**Calculated distance to the site's neighbours and change in volume per atom for point defects in crystals that contain germanium**

We now look at 13 point defects in crystals that contain germanium. Their distance to the site's neighbours and change in volume per atom, as given below, come from LDA calculations carried out in VASP.

\begin{tabular}{lrrrr}
\hline
crystal & crystal structure & defect & mean distance to neighbours (Å) & change in volume (\%) \\
\hline
CdGeBi2 & P-4m2 & 25\% Sn & 2.97 & -2.848 \\
Ge3TeSeS & P3m1 & In-doped, cell of 24 atoms & 2.83 & 0.602 \\
Ti4Si3Ge & Cmmm & 25\% Sc & 2.81 & 4.219 \\
Ge5Sn3 & P3m1 & 16.7\% In & 2.66 & -0.320 \\
Ge3Sn & P-6m2 & 25\% In & 2.65 & -0.336 \\
SiGe & P-3m1 & Bi-doped, cell of 32 atoms & 2.64 & 2.395 \\
SrLi2GeS4 & I-42m & 25\% Cl, +0.8\% biaxial strain in the (001) plane & 2.52 & 2.399 \\
ZnGeP2 & I-42d & In-doped, cell of 40 atoms & 2.50 & 1.444 \\
Ge & diamond & 3.12\% Al & 2.44 & 0.195 \\
Si3Ge5 & P-43m & 16.7\% Ga & 2.40 & 0.606 \\
SiGe9 & R3m & 3.7\% P & 2.39 & -0.049 \\
LuScTiGeO6 & R3 & Zr-doped, cell of 40 atoms & 2.13 & -0.432 \\
Zn4Si3GeN8 & P-4 & Al-doped, cell of 32 atoms & 1.91 & 0.074 \\
\hline
\end{tabular}

CdGeBi2 with 25% Sn has the largest distance to the site's neighbours of the table, 2.97 Å. At the other end is Al-doped Zn4Si3GeN8, with 1.91 Å. Knowing the change in volume per atom of a crystal here tells us little about its distance to the site's neighbours.